Calculations with EAM, carried out in LAMMPS 22 Jul 2025, give the mean nearest-neighbour distance and surface energy of the 15 films with (100) faces listed below.

```
crystal,crystal structure,film,mean nearest-neighbour distance (Å),surface energy (J/m²)
W2Mo5(100),C2/m,9.4 Å,2.67,3.2
W5Mo(100),C2/m,9.5 Å,2.72,3.1
WMo(100),Cmmm,4.8 Å,2.72,2.8
W2Mo(100),C2/m,19.1 Å,2.74,2.7
TiW(100),Cmmm,9.4 Å,2.76,2.3
Fe2Co5(100),C2/m,11.8 Å,2.47,2.2
TaNi3(100),Pmmn,6.4 Å,2.47,2.0
TiTa(100),Cmmm,9.7 Å,2.79,1.9
NiCu2(100),Immm,6.2 Å,2.49,1.8
Fe3Co2Pd(100),Cmmm,8.0 Å,2.46,1.6
FeNi(100),C2/m,16.4 Å,2.50,1.5
Al5Ni(100),Cmmm,3.9 Å,2.55,1.1
Ag3Pd(100),I4/mmm,4.1 Å,2.75,1.1
TiAl2(100),Cmmm,5.9 Å,2.79,1.0
AgAu3(100),I4/mmm,8.1 Å,2.79,1.0
```

No clear relation between surface energy and mean nearest-neighbour distance appears in this table.